Crystals of space group Pm-3m: elastic constant C11 and longitudinal speed of sound

The table below lists the elastic constant C11 and longitudinal speed of sound of 14 crystals of space group Pm-3m, all calculated with r2SCAN in VASP.

| crystal | C11 (GPa) | longitudinal speed of sound (km/s) |
|---|---|---|
| Ba3SnO | 75.9 | 3.74 |
| Sn3PbSe4 | 133.5 | 3.79 |
| Sb | 153.3 | 3.81 |
| Sr3AsBr3 | 79.5 | 3.92 |
| WO | 571.8 | 5.81 |
| YRh3B | 371.9 | 5.89 |
| Sc3TlC | 229.2 | 5.99 |
| Sc3InB | 174.2 | 6.23 |
| TaO | 602.2 | 6.29 |
| Zr3HfN4 | 585.5 | 7.43 |
| Zr3TaC4 | 526.2 | 7.84 |
| Ti3AlC | 333.8 | 8.52 |
| VO | 612.2 | 9.45 |
| KB6 | 357.6 | 11.20 |

In most cases a higher elastic constant C11 goes with a higher longitudinal speed of sound. TaO goes against this. Its elastic constant C11 is higher than that of KB6 (602.2 GPa against 357.6 GPa), yet its longitudinal speed of sound is lower (6.29 km/s against 11.20 km/s). TaO (elastic constant C11 602.2 GPa) and VO (elastic constant C11 612.2 GPa) are nearly identical in elastic constant C11 but not in longitudinal speed of sound, which is 6.29 km/s and 9.45 km/s respectively.